Crystals of space group P6_3/mmc: degree of spin polarisation near the Fermi level and net spin moment per atom

Using LDA in GPAW 26.7.0, degree of spin polarisation near the Fermi level and net spin moment per atom were calculated for 7 crystals of space group P6_3/mmc, and the table gives the results. All structures come from an earlier relaxation with r2SCAN, a different method. The column of mean atomic mass follows from the formula alone.

| crystal | degree of spin polarisation (%) | mean atomic mass (u) | net moment per atom (μB) |
|---|---|---|---|
| RbFeCl3 | 100 | 49.5 | 0.80 |
| CoNi3 | 78 | 58.8 | 0.91 |
| Mn3Ge | 22 | 59.4 | 1.59 |
| CsCoCl3 | 100 | 59.6 | 0.60 |
| CoCu3 | 71 | 62.4 | 0.33 |
| InCo2 | 70 | 77.6 | 0.78 |
| Co2Sn | 59 | 78.9 | 0.43 |

In most cases, the net spin moment per atom is smaller where the mean atomic mass is higher. Compare Mn3Ge with RbFeCl3: Mn3Ge has the higher mean atomic mass, 59.4 u against 49.5 u, and still its net spin moment per atom (1.59 μB) is larger than that of RbFeCl3 (0.80 μB).

CoNi3 and Mn3Ge have nearly the same mean atomic mass, 58.8 u and 59.4 u, yet clearly different values of net spin moment per atom: 0.91 μB and 1.59 μB. Mn3Ge shows the largest net spin moment per atom here (1.59 μB), CoCu3 the smallest (0.33 μB).